Computed maximum zone-centre phonon frequency without LO shift and minimum optical phonon frequency, crystals that contain molybdenum

Below are calculated values of maximum zone-centre phonon frequency without LO shift and minimum optical phonon frequency for 11 crystals that contain molybdenum. All calculations used MACE-MPA-0 in MACE.

```
crystal       structure  max. phonon at Γ, no LO shift (cm⁻¹)  min. optical phonon at Γ (cm⁻¹)
TaMo3C4           Pm-3m                                   396                          −136.94
La2MoN2O2         P-6m2                                   490                            11.15
NbMo7N8            P3m1                                   636                            34.72
CaMoSnO6           P312                                   720                            54.79
MoSnO4             Cmmm                                   704                            59.76
Cu5Mo              R-3c                                   229                            66.12
TaWMo2P4           Pmm2                                   307                            81.35
Nb2Mo2Si5Ge3       Amm2                                   354                            99.81
FeMoSbP            P3m1                                   304                           115.48
TiNbMo2         Heusler                                   239                           160.08
V3Mo               Cmcm                                   286                           176.63
```

V3Mo has the highest minimum optical phonon frequency in the table, 176.63 cm⁻¹, and TaMo3C4 the lowest, −136.94 cm⁻¹. As a rule, the maximum zone-centre phonon frequency without LO shift is lower for the crystals whose minimum optical phonon frequency is higher. One exception is CaMoSnO6 against TaMo3C4: CaMoSnO6 has the higher minimum optical phonon frequency (54.79 cm⁻¹ against −136.94 cm⁻¹), yet its maximum zone-centre phonon frequency without LO shift is higher (720 cm⁻¹ against 396 cm⁻¹). FeMoSbP also runs against the tendency. Its minimum optical phonon frequency is higher than that of Cu5Mo (115.48 cm⁻¹ against 66.12 cm⁻¹), yet its maximum zone-centre phonon frequency without LO shift is higher than that of Cu5Mo (304 cm⁻¹ against 229 cm⁻¹).

Where the phonon table shows a negative frequency, read it as imaginary. Such a frequency shows that the structure is not stable in this form. Some of these crystals exist only on paper, and calculations of this kind do not show which ones can be made.